Table of Poisson's ratio, Debye temperature and minimum optical phonon frequency for crystals of two elements

For 13 crystals of two elements, the Poisson's ratio, Debye temperature and minimum optical phonon frequency were calculated with PET-MAD-S 1.6 in UPET 0.3.1 and collected in the table below.

```
crystal	structure	Poisson's ratio	elastic Debye temperature (K)	min. optical phonon at Γ (cm⁻¹)
NbN	WC type	0.1976	727	498.6
GaP	wurtzite	0.2385	423	81.1
Si7Pb3	R3m	0.2822	276	31.9
V2Al	I4/mmm	0.2942	508	225.9
TiMo2	I4/mmm	0.3028	393	203.0
Ge5C7	Cm	0.3048	464	54.2
Si7Pb9	Cm	0.3076	182	26.2
WMo	CsCl type	0.3077	340	175.4
Nb2Mo3	C2/m	0.3093	349	124.3
CdSb4	P2_1/c	0.3376	145	25.2
AlAg	WC type	0.3557	274	116.5
In5Ag2	C2/m	0.4544	91	36.6
V4N	Pm-3m	0.4780	185	176.7
```

NbN showed the highest minimum optical phonon frequency in the table (498.6 cm⁻¹), while the lowest minimum optical phonon frequency, 25.2 cm⁻¹, was found for CdSb4. The table showed a tendency for crystals of higher minimum optical phonon frequency to have a higher Debye temperature. Not every crystal followed this tendency. V4N, with a minimum optical phonon frequency of 176.7 cm⁻¹, had a higher minimum optical phonon frequency than Ge5C7 (54.2 cm⁻¹), yet its Debye temperature of 185 K was lower than the 464 K of Ge5C7. Another exception was found for WMo and GaP. Although WMo had the higher minimum optical phonon frequency, at 175.4 cm⁻¹ compared with 81.1 cm⁻¹ for GaP, its Debye temperature (340 K) was lower than that of GaP (423 K).